Crystals of space group C2/c: band gaps

We ran LDA in CP2K on 13 crystals of space group C2/c. What came out is the band gaps you see in the table. The structures weren't relaxed with the same method. That was done beforehand with PBEsol. The mean atomic mass is just the formula, worked out. No calculation needed.

\begin{tabular}{lrr}
\hline
crystal & mean atomic mass (u) & band gap (eV) \\
\hline
ScGaO3 & 32.5 & 2.700 \\
Fe4B3 & 36.5 & 0.000 \\
LaScO3 & 46.4 & 3.912 \\
LaB3O6 & 26.7 & 5.458 \\
KFeSe2 & 63.2 & 0.326 \\
CaZnSi2O6 & 25.8 & 4.098 \\
CaTiCl5 & 37.9 & 0.000 \\
FeP4 & 35.9 & 0.767 \\
Na2TiO3 & 23.6 & 3.346 \\
MgZnO2 & 30.4 & 2.076 \\
Al2Ga & 41.2 & 0.000 \\
YSc2N3 & 36.8 & 0.000 \\
NaScSi2O6 & 22.0 & 4.992 \\
\hline
\end{tabular}

Now compare the band gap with the mean atomic mass. A larger band gap mostly comes with a lower mean atomic mass. The trend isn't perfect. Compare LaScO3 with Fe4B3. Band gap: 3.912 eV and 0.000 eV. Mean atomic mass: 46.4 u and 36.5 u. So LaScO3 has the larger band gap, but its mean atomic mass is higher.

Here's another one. KFeSe2 has the larger band gap, 0.326 eV against 0.000 eV for CaTiCl5. But its mean atomic mass is higher: 63.2 u against 37.9 u. Split the table. The 7 crystals that contain oxygen have a mean band gap of 3.797 eV. The others have 0.182 eV.

Keep in mind that LDA tends to give band gaps below the measured values.